# Work function and density of states near the Fermi level of films that contain mercury

The table below lists the work function and density of states near the Fermi level of 6 films that contain mercury, as calculated with PBEsol in VASP. The geometries entering the workflow had already been relaxed using PBE, not the method of the property calculations.

| crystal | crystal structure | film | work function (eV) | DOS within 0.2 eV of the Fermi level (states/eV per atom) |
|---|---|---|---|---|
| MgHgS2(110) | P4/mmm | 16.3 Å | 4.90 | 0.2 |
| NaHg2(10-11) | P6/mmm | 10.7 Å | 3.40 | 0.4 |
| LiMgHgPd(110) | F-43m | 9.2 Å | 4.09 | 0.5 |
| ScAgHg(100) | – | 7 Å, Hg at the surface | 4.03 | 0.8 |
| Ti2AlHg(110) | – | 8 Å, Hg at the surface | 4.25 | 1.2 |
| Mn2GaHg(101) | – | 9 Å, Hg at the surface | 4.66 | 0.8 |

The values for work function and density of states near the Fermi level appear unrelated in this table.